PET-OMat-S calculations in UPET 0.3.1 give the formation energy, Debye temperature and mean nearest-neighbour distance shown below for 16 crystals that contain hafnium.

```
crystal,formation energy (eV/atom),elastic Debye temperature (K),mean nearest-neighbour distance (Å)
Sc2HfN3 (P-3m1),-1.985,678,2.24
HfTi2CrN4 (Cmmm),-1.431,649,2.13
ZrHfTi2N4 (P4/mmm),-1.754,620,2.20
Hf3Ti4N7 (Immm),-1.783,593,2.16
ZrHf2Ti2N5 (Imm2),-1.776,580,2.19
Hf5WMo2N8 (Pm),-1.198,569,2.22
HfMn3Fe3Si6 (P2),-0.497,567,2.42
Hf2VCN2 (P3m1),-1.330,556,2.18
HfW2Si6 (C2/m),-0.317,505,2.64
Hf2TaNbCN3 (P4mm),-1.236,497,2.19
HfCrN2 (P-6),-0.922,488,2.01
Hf2Nb2CrN5 (I4/mmm),-1.171,477,2.15
HfNbMo2C2 (P3m1),-0.392,420,2.16
Hf5NbB4 (P4/m),-0.482,372,2.28
HfTa2CrN4 (P3m1),-0.827,311,1.99
HfNb (P2_1/m),0.065,196,2.87
```

Crystals whose formation energy is higher tend to have a lower Debye temperature. An exception: HfW2Si6 has the higher formation energy (-0.317 eV/atom against -0.827 eV/atom for HfTa2CrN4) but a higher Debye temperature (505 K against 311 K).

In a further exception, the formation energy of HfMn3Fe3Si6 is higher than that of Hf2TaNbCN3, -0.497 eV/atom against -1.236 eV/atom, while its Debye temperature is higher, 567 K against 497 K. Averaged over the 5 crystals that contain niobium, the Debye temperature is 392 K. For the rest it is 556 K. Whether every one of these crystals can be made is not shown by such calculations. Some exist only on paper.